### Calculation of band gap, lattice parameter a and formation energy for crystals of space group P-4m2 that contain oxygen

This table contains 6 crystals of space group P-4m2 that contain oxygen. Their band gap, lattice parameter a and formation energy were computed in SIESTA with WC.

```json
[
  {"crystal": "BiVO4", "band gap (eV)": 0.000, "a (Å)": 3.46, "formation energy (eV/atom)": -1.63},
  {"crystal": "ZrGeO4", "band gap (eV)": 0.807, "a (Å)": 3.45, "formation energy (eV/atom)": -2.43},
  {"crystal": "MgCdO2", "band gap (eV)": 0.997, "a (Å)": 3.41, "formation energy (eV/atom)": -1.87},
  {"crystal": "LuTaO4", "band gap (eV)": 1.986, "a (Å)": 3.54, "formation energy (eV/atom)": -3.32},
  {"crystal": "ZrTiO4", "band gap (eV)": 2.362, "a (Å)": 3.49, "formation energy (eV/atom)": -3.32},
  {"crystal": "ZrHfO4", "band gap (eV)": 4.143, "a (Å)": 3.58, "formation energy (eV/atom)": -3.65}
]
```

A tendency is seen for the formation energy to fall as the lattice parameter a rises: a larger lattice parameter a mostly goes with a lower formation energy. Against the trend, a larger lattice parameter a is found for BiVO4 than for ZrGeO4 (3.46 Å and 3.45 Å), whereas the formation energy of BiVO4 is higher: −1.63 eV/atom, compared with −2.43 eV/atom. Of all entries, ZrHfO4 has the largest lattice parameter a, at 3.58 Å, while MgCdO2 has the smallest, at 3.41 Å.